# Densities of states near the Fermi level for a set of crystals that contain copper

This table records the densities of states near the Fermi level calculated for 21 crystals that contain copper. VASP was used with AM05 throughout. The crystal structures had been relaxed with PBEsol before these calculations. The mean atomic mass was obtained from the formula of each crystal, not from the calculations.

| crystal | mean atomic mass (u) | DOS within 0.2 eV of the Fermi level (states/eV per atom) |
|---|---|---|
| TiCuPbH6 (F-43m) | 36.07 | 0.440 |
| TiAl2Cu (P4/mmm) | 41.34 | 0.550 |
| Al3CuAg (P3m1) | 50.47 | 0.283 |
| InCuSn2O6 (Pmm2) | 51.18 | 0.241 |
| TiCu (P3m1) | 55.71 | 0.937 |
| Co3Cu (I4/mmm) | 60.09 | 1.333 |
| Al4CuPt (R-3m) | 61.09 | 0.345 |
| NiCu4 (R-3m) | 62.58 | 0.469 |
| Ba2CuO3 (Immm) | 64.37 | 0.117 |
| MgCuAg (Imma) | 65.24 | 0.390 |
| Cu4TeSeS2 (P3m1) | 65.61 | 0.702 |
| Cu4TeSeS2 (P-6m2) | 65.61 | 0.687 |
| Ni3Cu3Sn2 (Pm) | 75.52 | 0.478 |
| Ni4CuAgSn2 (Pm) | 80.45 | 0.596 |
| Ni4CuAgSb2 (Pm) | 81.21 | 0.596 |
| CuPb2O3 (Immm) | 87.66 | 0.145 |
| AlCu2Au (Pmmm) | 87.76 | 0.306 |
| In3CuAg (P3m1) | 103.18 | 0.359 |
| Cu2AuSn (Cmcm) | 110.69 | 0.272 |
| CuAuSn2 (Pmma) | 124.48 | 0.350 |
| CuAuSn2 (P-3m1) | 124.48 | 0.319 |

Sorting the crystals by mean atomic mass did not bring the densities of states near the Fermi level into any clear order.